For 9 films with (010) faces, the minimum direct gap, ionisation energy and electron affinity given below were calculated with r2SCAN using GPAW 26.7.0. The calculations use structures relaxed earlier with PBEsol.

```
crystal          crystal structure              film  minimum direct gap (eV)  ionisation energy (eV)  electron affinity (eV)
RbInBr4(010)                P2_1/c            10.8 Å                    3.125                    7.08                    4.22
Ga5SbAs4(010)                 Imm2            10.2 Å                    0.981                    4.83                    4.22
Al2GaAs3(010)                 Imm2            18.1 Å                    1.930                    5.45                    4.19
AlGa2As3(010)                 Imm2            12.1 Å                    1.758                    5.40                    4.19
Si3Ge(010)                    Imm2   6.4 Å, H-capped                    1.325                    4.80                    3.48
GeSnO4(010)                   Cmmm             6.6 Å                    1.867                    8.06                    6.21
Al2GaIn2P5(010)                 Cm             4.0 Å                    2.430                    5.92                    3.65
Si5Ge(010)                    Imm2  11.6 Å, H-capped                    1.159                    4.71                    3.55
ZnCdF4(010)                   Cmmm            14.0 Å                    3.300                    8.39                    5.09
```

Si3Ge(010) has the smallest electron affinity (3.48 eV), and GeSnO4(010) the largest (6.21 eV). Ionisation energy and electron affinity tend to rise together, a higher ionisation energy mostly going with a larger electron affinity. The tendency does not hold for Al2GaIn2P5(010) and Ga5SbAs4(010): the ionisation energy of Al2GaIn2P5(010) is higher (5.92 eV against 4.83 eV), while its electron affinity is smaller (3.65 eV against 4.22 eV).